Table of net spin moment per atom and band gap for crystals that contain hafnium

For 7 crystals that contain hafnium, the net spin moment per atom and band gap listed here were obtained from calculations with PBEsol+U, carried out in VASP. Before these calculations, the structures were relaxed with a different method, PBE.

```
crystal    structure  net moment per atom (μB)  band gap (eV)
Hf2TiTaO8      P-4m2                     0.061            0.0
ZrHfTiVO8       Cmm2                     0.083            1.6
HfTiV2O8        Cmm2                     0.167            0.3
HfVO4         I4_1md                     0.167            0.8
HfV3O8          P2/m                     0.250            1.1
HfNiO3           R-3                     0.400            3.6
HfTiNi2O6         R3                     0.400            3.2
```

Taking separately the 4 crystals that contain vanadium, one obtains a mean net spin moment per atom of 0.167 μB. The remaining crystals give 0.287 μB. As a rule, the net spin moment per atom and the band gap rise together in this table, although individual crystals may depart from this. The tendency does not hold for HfTiV2O8 and ZrHfTiVO8. With a net spin moment per atom of 0.167 μB, HfTiV2O8 lies above ZrHfTiVO8 at 0.083 μB, yet the band gap of HfTiV2O8 is smaller, with 0.3 eV against 1.6 eV.